## Calculated mean nearest-neighbour distance, density and formation energy of crystals that contain iridium

We consider 9 crystals that contain iridium. Their mean nearest-neighbour distance, density and formation energy were calculated at the LDA level with SIESTA and are listed in the table.

```
crystal	structure	mean nearest-neighbour distance (Å)	density (g/cm³)	formation energy (eV/atom)
AgAu3PtIr	P4mm	2.7403	18.982	0.12
CoCuAgIr	P3m1	2.5627	13.507	0.20
NiPdIr2Ge4	Pm	2.4169	11.783	-0.35
IrTe2	CdI2 type	2.6593	10.381	-0.08
Al2CuIr	P4/mmm	2.5451	10.014	-0.61
BaTiGaIr	F-43m	2.8880	10.010	0.06
Ni3IrSi2Ge2	Pm	2.3072	9.172	-0.47
GaIrO4	I4_1md	1.9150	8.944	-1.60
Ca2IrO4	Cmce	2.0461	6.625	-2.57
```

Of all entries, CoCuAgIr shows the highest formation energy and Ca2IrO4 the lowest, at 0.20 eV/atom and -2.57 eV/atom respectively. Crystals with a higher density tend to have a higher formation energy as well, although the trend is not strict. An example that departs from the trend is NiPdIr2Ge4. Its density of 11.783 g/cm³ lies above the 10.010 g/cm³ of BaTiGaIr, yet its formation energy is lower: -0.35 eV/atom against 0.06 eV/atom.

The calculations say nothing about whether all of these crystals can be made, and several of them exist so far only on paper.